The formation energy and volume per atom listed here for 13 crystals of space group Cm are calculated values (PBEsol, SIESTA). The mean atomic mass is not a calculated result but follows from the formula.

```
crystal      mean atomic mass (u)  formation energy (eV/atom)  volume per atom (Å³)
Ga2B3P3N2                   29.28                       -0.32                 12.21
Ta4Nb4P3C5                  78.03                       -0.36                 13.06
HfTiNb2Si8                  53.07                       -0.58                 14.85
TaSi3Ge3C                   61.89                        0.37                 18.67
SiGe4Sn3C2                  69.88                        0.48                 20.90
GeSn2C                      80.52                        0.58                 22.00
HfSeS                       96.51                       -1.57                 23.22
ZrSeS                       67.42                       -1.58                 23.79
InAgSn                     113.80                        0.01                 24.30
Mn2CuBiSe4                  87.29                       -0.19                 24.35
AlGaSbAs                    73.35                       -0.22                 26.13
In4SbAs3                   100.73                       -0.15                 30.07
Cd2Hg3Te4Se                141.60                       -0.22                 33.90
```

Crystals with a higher mean atomic mass tend to have a larger volume per atom. Not every pair fits. Although the mean atomic mass of HfSeS is higher than that of AlGaSbAs (96.51 u, 73.35 u), its volume per atom, 23.22 Å³, is smaller than the 26.13 Å³ of AlGaSbAs. Of all entries, Cd2Hg3Te4Se reaches the largest volume per atom, 33.90 Å³, while Ga2B3P3N2 has the smallest volume per atom, 12.21 Å³.

Such calculations cannot tell whether all of these crystals can be prepared. Some of them are known only on paper.